Below are the volume per atom, density of states near the Fermi level and maximum zone-centre phonon frequency without LO shift for 6 crystals that contain indium. All values are my own calculations, done with RPBE in SIESTA.

| crystal | structure | volume per atom (Å³) | DOS within 0.2 eV of the Fermi level (states/eV per atom) | max. phonon at Γ, no LO shift (cm⁻¹) |
|---|---|---|---|---|
| Li3GaIn | R3m | 18.1 | 0.216 | 360 |
| GaInS2 | P4/mmm | 21.8 | 0.415 | 222 |
| InAg | WC type | 22.4 | 0.311 | 138 |
| GaInSe2 | P4/mmm | 25.3 | 0.464 | 135 |
| GaInTe2 | P4/mmm | 30.3 | 0.502 | 121 |
| InS | rock salt | 24.3 | 0.533 | 105 |

On the whole, the maximum zone-centre phonon frequency without LO shift is lower where the volume per atom is larger. An exception is GaInSe2: its volume per atom is larger than that of InS (25.3 Å³ against 24.3 Å³), yet its maximum zone-centre phonon frequency without LO shift is higher (135 cm⁻¹ against 105 cm⁻¹). In the series GaInS2 21.8 Å³, GaInSe2 25.3 Å³, GaInTe2 30.3 Å³, where one element is replaced by the next one down its group, the volume per atom increases each time.